This brief covers 7 sheets that contain palladium. For each, it gives mean nearest-neighbour distance and work function. The values come from PBE+D3(BJ) calculations run in GPAW.

\begin{tabular}{lrrr}
\hline
crystal & form & mean nearest-neighbour distance (Å) & work function (eV) \\
\hline
TaNbPdS6 & single layer & 2.41 & 5.6 \\
Ta2PdS6 & single layer & 2.41 & 5.5 \\
Ta2PdSe2S4 & 2 layers & 2.44 & 5.5 \\
TaNbPdSe6 & single layer & 2.53 & 5.2 \\
Ta2PdSe6 & single layer & 2.53 & 5.1 \\
PdAs2 & single layer & 2.72 & 4.4 \\
PdBi2 & single layer & 2.96 & 3.6 \\
\hline
\end{tabular}

For work function, TaNbPdS6 leads with 5.6 eV. PdBi2 comes last with 3.6 eV. The trend is negative. A larger mean nearest-neighbour distance usually comes with a smaller work function.